Values of minimum direct gaps for crystals that contain tantalum

With PBE in CP2K 2026.2, the minimum direct gaps were calculated for 11 crystals that contain tantalum, and the table collects the results. No calculation is needed for the mean atomic mass, which follows from the formula.

| crystal | structure | mean atomic mass (u) | minimum direct gap (eV) |
|---|---|---|---|
| TaTlPb2O6 | Fm-3m | 90 | 2.067 |
| LaTaSn2O6 | C2/m | 65 | 1.913 |
| Ta2NbBiO10 | Amm2 | 59 | 1.367 |
| KTaSO2 | P4/mmm | 57 | 1.036 |
| CaTa2O6 | Fm-3m | 55 | 2.070 |
| ZrTa2GeO8 | P-4m2 | 54 | 0.988 |
| Rb2TaNbO6 | Fm-3m | 54 | 1.660 |
| TaBC2 | P6_3mc | 54 | 0.369 |
| KLiTa2O6 | R32 | 50 | 2.491 |
| Sr2TaAlO6 | P4/mmm | 48 | 1.753 |
| Li2TaSbO6 | R3 | 41 | 3.178 |

Of the crystals listed, Li2TaSbO6 has the largest minimum direct gap, at 3.178 eV, and TaBC2 the smallest minimum direct gap, at 0.369 eV. In this table, the mean atomic mass and the minimum direct gap show no clear connection.